Calculated maximum atomic spin moment and maximum gap near the Fermi level of point defects in crystals that contain potassium

Calculations with WC in SIESTA gave the maximum atomic spin moment and maximum gap near the Fermi level listed here for 8 point defects in crystals that contain potassium. The crystal structures were relaxed beforehand with r2SCAN.

```json
[
  {"crystal": "K2TaNbO6", "crystal structure": "Amm2", "defect": "O vacancy (site 3 of 5), cell of 29 atoms", "max. spin moment of an atom (μB)": 0.000, "max. gap near the Fermi level (eV)": 1.87},
  {"crystal": "K6Si2O7", "crystal structure": "P2_1/c", "defect": "H interstitial, cell of 31 atoms", "max. spin moment of an atom (μB)": 0.440, "max. gap near the Fermi level (eV)": 2.96},
  {"crystal": "K2PdCl4", "crystal structure": "P4/mmm", "defect": "Pd vacancy, cell of 27 atoms", "max. spin moment of an atom (μB)": 0.292, "max. gap near the Fermi level (eV)": 2.98},
  {"crystal": "K2PtCl4", "crystal structure": "P4/mmm", "defect": "K vacancy, cell of 27 atoms", "max. spin moment of an atom (μB)": 0.141, "max. gap near the Fermi level (eV)": 1.84},
  {"crystal": "K2MgZnF6", "crystal structure": "Fm-3m", "defect": "14.3% Tl", "max. spin moment of an atom (μB)": 0.373, "max. gap near the Fermi level (eV)": 3.12},
  {"crystal": "K2NbSbO6", "crystal structure": "Pmm2", "defect": "Sb vacancy, cell of 39 atoms", "max. spin moment of an atom (μB)": 0.693, "max. gap near the Fermi level (eV)": 1.28},
  {"crystal": "KNiPS4", "crystal structure": "P4_2/mnm", "defect": "K vacancy, cell of 27 atoms", "max. spin moment of an atom (μB)": 0.181, "max. gap near the Fermi level (eV)": 0.81},
  {"crystal": "KNbO3", "crystal structure": "Amm2", "defect": "Ru-doped, cell of 40 atoms", "max. spin moment of an atom (μB)": 1.648, "max. gap near the Fermi level (eV)": 0.61}
]
```

No clear connection between the maximum gap near the Fermi level and the maximum atomic spin moment appears in these data. The mean maximum gap near the Fermi level is 1.25 eV for the 3 crystals that contain niobium and 2.34 eV for the others.